Below are 8 crystals of space group R-3m with their densities of states near the Fermi level. The values come from HSE06 calculations run in the unnamed code. The structures were relaxed with a different method, r2SCAN, before these calculations. The mean atomic mass comes from the formula alone, not from the calculations.

```
crystal,mean atomic mass (u),DOS within 0.2 eV of the Fermi level (states/eV per atom)
ZrTiC2,41,0.1
ZnBe6Ni,22,0.2
Hf2Ti2C3N,63,0.2
CuPd,85,0.3
AgPd,107,0.3
AuPd,152,0.4
Pt4B,158,0.5
PdPt,151,1.2
```

The density of states near the Fermi level ranges from 0.1 states/eV per atom for ZrTiC2 to 1.2 states/eV per atom for PdPt. Where the density of states near the Fermi level is higher, the mean atomic mass is mostly higher too.

Not every crystal fits. ZnBe6Ni has the higher density of states near the Fermi level (0.2 states/eV per atom, against 0.1 states/eV per atom for ZrTiC2) but the lower mean atomic mass (22 u, against 41 u). The 4 crystals that contain palladium have a mean density of states near the Fermi level of 0.6 states/eV per atom. For the others, the mean is 0.2 states/eV per atom.